Calculated mean nearest-neighbour distance, formation energy, density and band gap of crystals of space group R3m that contain selenium

The values in this table come from AM05 calculations in SIESTA 5.4.2 and cover the mean nearest-neighbour distance, formation energy, density and band gap of 10 crystals of space group R3m that contain selenium. AM05 usually gives band gaps below the measured values.

| crystal | mean nearest-neighbour distance (Å) | formation energy (eV/atom) | density (g/cm³) | band gap (eV) |
|---|---|---|---|---|
| Mg2SeSO2 | 1.967 | -1.15 | 3.42 | 0.00 |
| Sr2SeSO2 | 2.046 | -1.77 | 4.04 | 0.54 |
| Mg3ZnTe3Se | 2.658 | -0.75 | 4.07 | 1.95 |
| MnZnSeS | 2.558 | -0.40 | 5.53 | 0.00 |
| ZnCd3Te3Se | 2.670 | -0.33 | 5.77 | 0.53 |
| MnCdSeS | 2.635 | -0.39 | 5.94 | 0.00 |
| Cd3Hg2Se3S2 | 2.600 | -0.45 | 6.18 | 0.00 |
| CuBiSe2 | 2.567 | -0.03 | 6.58 | 0.00 |
| CdHgTeSe | 2.703 | -0.33 | 6.72 | 0.00 |
| GaAuTeSe | 2.526 | -0.11 | 6.95 | 0.00 |

GaAuTeSe has the highest density in the table, at 6.95 g/cm³, and Mg2SeSO2 the lowest, at 3.42 g/cm³. Ranking the crystals by density and by formation energy gives broadly similar orders, with a higher density usually meaning a higher formation energy. Cd3Hg2Se3S2 departs from this tendency: its density is higher than that of ZnCd3Te3Se (6.18 g/cm³ against 5.77 g/cm³), yet its formation energy is lower (-0.45 eV/atom against -0.33 eV/atom). Sr2SeSO2 and Mg3ZnTe3Se have nearly the same density (4.04 g/cm³ and 4.07 g/cm³) but clearly different values of the formation energy (-1.77 eV/atom and -0.75 eV/atom).